**Lattice parameter a and bulk modulus computed for crystals with the Heusler structure that contain lead**

The following table gives calculated lattice parameter a and bulk modulus for 8 crystals with the Heusler structure that contain lead. The calculations used PET-OMat-S and were carried out with UPET. The mean atomic mass is determined by the formula and is therefore independent of the method used.

| crystal | mean atomic mass (u) | a (Å) | bulk modulus (GPa) |
|---|---|---|---|
| Li2CdPb | 83 | 6.8602 | 32 |
| Li2LaPb | 90 | 7.1321 | 37 |
| VCo2Pb | 94 | 6.1352 | 143 |
| ZnNi2Pb | 97 | 6.1936 | 111 |
| CdCu2Pb | 112 | 6.6833 | 68 |
| FeRu2Pb | 116 | 6.3335 | 189 |
| Li2TlPb | 106 | 7.0511 | 31 |
| Li2InPb | 84 | 6.9530 | 29 |

As a tendency, the lattice parameter a is smaller for crystals whose bulk modulus is higher. One case that departs from this is Li2LaPb, whose bulk modulus of 37 GPa exceeds the 29 GPa of Li2InPb, while its lattice parameter a of 7.1321 Å is larger than the 6.9530 Å of Li2InPb. The 4 crystals that contain lithium have a mean bulk modulus of 32 GPa, compared with 128 GPa for the others.